## Sheets that contain tin and their calculated interlayer binding energy, mean nearest-neighbour distance and layer spacing

The interlayer binding energy, mean nearest-neighbour distance and layer spacing of 6 sheets that contain tin, calculated at the PBE+D3(BJ) level with VASP, are listed in the table.

| crystal | form | binding energy of the two layers (J/m²) | mean nearest-neighbour distance (Å) | layer spacing (Å) |
|---|---|---|---|---|
| SnTeSe | turned 180°, Te over Sn | 0.387 | 2.827 | 6.2362 |
| SnSe2 | parallel, Se over a deeper Se | 0.349 | 2.730 | 6.0088 |
| SnSeS | parallel, S over S | 0.328 | 2.642 | 5.9166 |
| SnS2 | parallel, S over Sn | 0.284 | 2.582 | 5.9449 |
| SnO2 | turned 180°, O over O | 0.187 | 2.118 | 5.2122 |
| SiSnCS | parallel, Sn over S | 0.223 | 2.010 | 7.8571 |

In most cases, the interlayer binding energy is higher where the mean nearest-neighbour distance is larger. One counterexample is found in SnO2, whose mean nearest-neighbour distance is larger than that of SiSnCS (2.118 Å against 2.010 Å) while its interlayer binding energy is lower (0.187 J/m² against 0.223 J/m²). The upper end of the mean nearest-neighbour distance range is occupied by SnTeSe (2.827 Å) and the lower end by SiSnCS (2.010 Å).